### Films with (110) faces: work function and mean nearest-neighbour distance

Calculated with optB88-vdW in SIESTA: work function and mean nearest-neighbour distance of 9 films with (110) faces.

\begin{tabular}{lrrrr}
\hline
crystal & crystal structure & film & work function (eV) & mean nearest-neighbour distance (Å) \\
\hline
RhO2(110) & rutile & 9.5 Å & 6.802 & 1.9627 \\
Ge5Sn5F4(110) & – & 11 Å, H-capped, F at the surface & 7.024 & 2.2349 \\
CoNiCu(110) & Imm2 & 10.1 Å & 5.063 & 2.4451 \\
ZnCu(110) & CsCl type & 12.3 Å & 4.452 & 2.5460 \\
NiPtRu2(110) & Pmmm & 8.7 Å & 5.345 & 2.5465 \\
Ni3Sn4(110) & C2/m & 11.4 Å & 4.353 & 2.5790 \\
IrTe2(110) & C2/m & 9.3 Å & 5.103 & 2.6178 \\
CdAg2(110) & Immm & 9.8 Å & 4.463 & 2.9512 \\
YSb(110) & rock salt & 8.7 Å & 3.851 & 3.0290 \\
\hline
\end{tabular}

The mean nearest-neighbour distance ranges from 1.9627 Å for RhO2(110) to 3.0290 Å for YSb(110). Crystals with a larger work function mostly have a smaller mean nearest-neighbour distance. The tendency does not always hold. For IrTe2(110), the work function is larger than for ZnCu(110) (5.103 eV against 4.452 eV), and still its mean nearest-neighbour distance is larger (2.6178 Å against 2.5460 Å).